For 8 crystals that contain barium, refractive index and band gap were computed at the LDA level using Quantum ESPRESSO and are summarized in the table. Crystal structures were relaxed beforehand with PBEsol.

```
crystal	long-wavelength refractive index	band gap (eV)
BaTiO3 (cubic perovskite)	2.609	1.7
BaTiO3 (P4mm)	2.489	1.8
Ba3SeS2 (P-6m2)	2.300	1.9
BaZrO3 (cubic perovskite)	2.218	3.1
BaTiB2O6 (R-3)	2.049	2.6
BaO2 (I4/mmm)	1.918	2.0
BaSb2O6 (P-31m)	1.885	2.9
BaBrF (P4/nmm)	1.843	4.6
```

The refractive index of BaTiO3 (cubic perovskite), 2.609, is the maximum of the set. The minimum, 1.843, belongs to BaBrF. The data show a general trend of band gap falling with increasing refractive index. BaZrO3 deviates from this trend: its refractive index (2.218) exceeds that of BaO2 (1.918), yet its band gap (3.1 eV) is larger than that of BaO2 (2.0 eV). The refractive index averages 2.382 over the 3 entries that contain titanium and 2.033 over all other entries.